Listed here are 13 crystals of space group Cmmm together with their net spin moments per atom, as calculated in VASP 6.6.1 at the PBEsol level. Unlike the other columns, the mean atomic mass is fixed by the formula and was not calculated.

| crystal | mean atomic mass (u) | net moment per atom (μB) |
|---|---|---|
| Mn2FePd3 | 80.83 | 1.94 |
| Fe9AuSn2 | 78.08 | 1.74 |
| GdCoNi4 | 75.16 | 1.60 |
| TaCrO4 | 49.49 | 0.50 |
| VTeO | 64.85 | 0.44 |
| TiNbV2O8 | 30.89 | 0.25 |
| VAlSe2O2 | 44.64 | 0.22 |
| Ag3Ru | 106.17 | 0.19 |
| V3PbO8 | 40.67 | 0.19 |
| NiCuCl4 | 44.01 | 0.18 |
| CrCoBr4 | 71.76 | 0.17 |
| Fe2Sn | 76.80 | 0.00 |
| Fe2SeO | 51.66 | 0.00 |

No clear trend links the mean atomic mass to the net spin moment per atom among these crystals.